# Table of formation energy, density and mean nearest-neighbour distance for crystals that contain titanium

Here we list formation energy, density and mean nearest-neighbour distance for 9 crystals that contain titanium. The calculations used MACE-MPA-0 and were run in MACE 0.3.16. The mean atomic mass is not a calculated result. It follows from the formula.

| crystal | structure | formation energy (eV/atom) | density (g/cm³) | mean nearest-neighbour distance (Å) | mean atomic mass (u) |
|---|---|---|---|---|---|
| MgTi6AlC2 | P4/mmm | -0.477 | 4.07 | 2.263 | 36 |
| TiSnO4 | I-4m2 | -2.439 | 4.89 | 2.002 | 38 |
| TiCo2RuSi8 | Pmm2 | -0.354 | 4.79 | 2.325 | 41 |
| Zr4Ti3N7 | C2/m | -1.710 | 6.45 | 2.185 | 43 |
| SrCaHfTiO6 | F-43m | -3.358 | 5.76 | 2.146 | 45 |
| K2TiPbO4 | I-4m2 | -1.764 | 5.11 | 2.259 | 50 |
| ZrHf2TiO8 | C222 | -3.533 | 6.25 | 2.024 | 52 |
| SmTiSO2 | P4/mmm | -2.523 | 5.87 | 2.211 | 52 |
| Ti12TlCd2Sn | P-6m2 | -0.060 | 6.47 | 2.903 | 70 |

In most cases, the mean nearest-neighbour distance is larger where the formation energy is higher. This is a tendency, not a rule. The trend does not hold for TiSnO4 and SrCaHfTiO6. Formation energy: -2.439 eV/atom for TiSnO4, -3.358 eV/atom for SrCaHfTiO6. Mean nearest-neighbour distance: 2.002 Å for TiSnO4, 2.146 Å for SrCaHfTiO6. So TiSnO4 has the higher formation energy, but its mean nearest-neighbour distance is smaller.